**Point defects in crystals that contain oxygen: calculated maximum atomic spin moment, change in volume per atom and density of states near the Fermi level**

The values of maximum atomic spin moment, change in volume per atom and density of states near the Fermi level below were calculated, not measured. They cover 8 point defects in crystals that contain oxygen and were obtained with PBE in the unnamed code.

```json
[
  {"crystal": "TiTaO4", "crystal structure": "I4_1md", "defect": "Pb-doped, cell of 36 atoms", "max. spin moment of an atom (μB)": 0.56, "change in volume (%)": 4.3, "DOS within 0.4 eV of the Fermi level (states/eV per atom)": 0.31},
  {"crystal": "VO2", "crystal structure": "P4_2/mnm", "defect": "Zr-doped, cell of 24 atoms", "max. spin moment of an atom (μB)": 0.91, "change in volume (%)": 3.8, "DOS within 0.4 eV of the Fermi level (states/eV per atom)": 0.46},
  {"crystal": "V2AlO4", "crystal structure": "I4_1/amd", "defect": "Nb-doped, cell of 28 atoms", "max. spin moment of an atom (μB)": 1.74, "change in volume (%)": 1.4, "DOS within 0.4 eV of the Fermi level (states/eV per atom)": 0.36},
  {"crystal": "V3Al3C4O4", "crystal structure": "Pm", "defect": "25% F", "max. spin moment of an atom (μB)": 1.31, "change in volume (%)": 1.1, "DOS within 0.4 eV of the Fermi level (states/eV per atom)": 0.31},
  {"crystal": "VInO3", "crystal structure": "R32", "defect": "4.17% F", "max. spin moment of an atom (μB)": 1.61, "change in volume (%)": 1.1, "DOS within 0.4 eV of the Fermi level (states/eV per atom)": 0.44},
  {"crystal": "LiCo2O4", "crystal structure": "P2/m", "defect": "25% Fe", "max. spin moment of an atom (μB)": 1.76, "change in volume (%)": 0.5, "DOS within 0.4 eV of the Fermi level (states/eV per atom)": 0.55},
  {"crystal": "CoPdO2", "crystal structure": "R-3m", "defect": "Fe-doped, cell of 28 atoms", "max. spin moment of an atom (μB)": 0.96, "change in volume (%)": 0.3, "DOS within 0.4 eV of the Fermi level (states/eV per atom)": 0.42},
  {"crystal": "AlCo4SiO8", "crystal structure": "F-43m", "defect": "Ga-doped, cell of 28 atoms", "max. spin moment of an atom (μB)": 2.59, "change in volume (%)": 0.0, "DOS within 0.4 eV of the Fermi level (states/eV per atom)": 0.46}
]
```

The largest maximum atomic spin moment belongs to Ga-doped AlCo4SiO8. The smallest belongs to Pb-doped TiTaO4. As a tendency, a larger maximum atomic spin moment goes with a smaller change in volume per atom. Nb-doped V2AlO4 and Fe-doped CoPdO2 go against the tendency. The maximum atomic spin moment is larger for Nb-doped V2AlO4, at 1.74 μB against 0.96 μB. Its change in volume per atom is still larger, at 1.4 % against 0.3 %. For the 3 crystals that contain aluminium, the mean maximum atomic spin moment is 1.88 μB. For the rest it is 1.16 μB.